This table gathers calculated values of density and volume per atom for 13 crystals that contain strontium. The calculations used r2SCAN and were run in VASP. Unlike the other columns, the mean atomic mass follows from the composition.

| crystal | structure | mean atomic mass (u) | density (g/cm³) | volume per atom (Å³) |
|---|---|---|---|---|
| SrAl2H2 | P-3m1 | 28.7 | 2.8 | 16.7 |
| SrNbO3 | cubic perovskite | 45.7 | 5.8 | 13.2 |
| SrO | P6_3/mmc | 51.8 | 4.2 | 20.4 |
| SrO | CsCl type | 51.8 | 5.7 | 15.0 |
| SrO | NiAs type | 51.8 | 5.1 | 17.0 |
| Sr3ZnB2 | P6/mmm | 58.3 | 3.1 | 30.9 |
| NaSrBr3 | cubic perovskite | 70.1 | 2.8 | 41.7 |
| KSrBr3 | cubic perovskite | 73.3 | 2.9 | 41.9 |
| RbSrBr3 | cubic perovskite | 82.6 | 3.3 | 42.0 |
| Sr2TeS | P4/mmm | 83.7 | 4.2 | 33.0 |
| Sr3Y | Cu3Au type | 87.9 | 3.0 | 49.3 |
| Sr2Y | cubic Laves | 88.0 | 3.1 | 46.5 |
| SrRe | R-3m | 136.9 | 11.0 | 20.7 |

Crystals with a higher mean atomic mass tend to have a larger volume per atom as well. An exception appears for SrRe and KSrBr3, where SrRe has the higher mean atomic mass (136.9 u against 73.3 u) but a smaller volume per atom (20.7 Å³ against 41.9 Å³). The volume per atom is largest for Sr3Y (49.3 Å³) and smallest for SrNbO3 (13.2 Å³).